## Crystals that contain nickel: densities of states near the Fermi level

Below are the calculated densities of states near the Fermi level of 11 crystals that contain nickel. The calculations used revPBE as implemented in FLEUR MaX-R8.1. Structural relaxation was carried out in advance with PBEsol, and the values were calculated for those structures. The mean atomic mass is not a result of the calculations, but follows directly from the chemical formula.

```
crystal	mean atomic mass (u)	DOS within 0.2 eV of the Fermi level (states/eV per atom)
CoNiSi4 (P4/mmm)	38.33	0.18
Al5Ni2 (C2/m)	36.04	0.35
LaNi2Ge2 (I4/mmm)	80.31	0.79
Ga2NiPt (P4/mmm)	98.30	0.45
Ni2Si (I4/mmm)	48.49	0.40
NiRuGe2 (P4/mmm)	76.26	0.50
CoNi2Si6 (P-3m1)	38.31	0.17
Ti2Ni (antifluorite)	51.48	1.75
NiSi (P2_13)	43.39	0.33
YNi2B2C (I4/mmm)	39.99	0.47
Hf2Ni (antifluorite)	138.56	1.54
```

Crystals with a higher mean atomic mass tend to have a higher density of states near the Fermi level as well, though not in every case. The comparison of Ga2NiPt with Ti2Ni runs against the tendency: the mean atomic mass of Ga2NiPt is higher (98.30 u against 51.48 u), whereas its density of states near the Fermi level is lower (0.45 states/eV per atom against 1.75 states/eV per atom). Averaged over the 4 crystals that contain silicon, the density of states near the Fermi level is 0.27 states/eV per atom, while the remaining crystals average 0.84 states/eV per atom. The highest density of states near the Fermi level in the table belongs to Ti2Ni (1.75 states/eV per atom), the lowest to CoNi2Si6 (0.17 states/eV per atom).